# Computed surface energy and mean nearest-neighbour distance across films that contain cobalt

For 8 films that contain cobalt, the surface energy and mean nearest-neighbour distance were calculated with PET-OMat-S, using UPET, and the results are collected in the table.

| crystal | crystal structure | film | surface energy (J/m²) | mean nearest-neighbour distance (Å) |
|---|---|---|---|---|
| GaCoAgAu(110) | P4mm | 8.2 Å | 0.94 | 2.55 |
| Al6Co(010) | Immm | 7.5 Å | 0.99 | 2.52 |
| ZrCoBi(110) | half-Heusler | 6.6 Å | 1.39 | 2.59 |
| CoPdGe(100) | P4/nmm | 5.4 Å | 1.49 | 2.42 |
| Al2CoNi(010) | Pmc2_1 | 9.8 Å | 1.80 | 2.34 |
| Co5Ru(100) | C2/m | 6.1 Å | 2.20 | 2.50 |
| TaAlCo2(110) | P4/mmm | 7.9 Å | 2.22 | 2.51 |
| CoNiB(010) | Ima2 | 9.9 Å | 2.88 | 2.03 |

The largest mean nearest-neighbour distance in this set belongs to ZrCoBi(110) (2.59 Å) and the smallest to CoNiB(010) (2.03 Å). As a rule, where the surface energy is higher, the mean nearest-neighbour distance is smaller. Compare TaAlCo2(110) with CoPdGe(100): although TaAlCo2(110) has the higher surface energy, 2.22 J/m² as opposed to 1.49 J/m², its mean nearest-neighbour distance (2.51 Å) is larger than that of CoPdGe(100) (2.42 Å).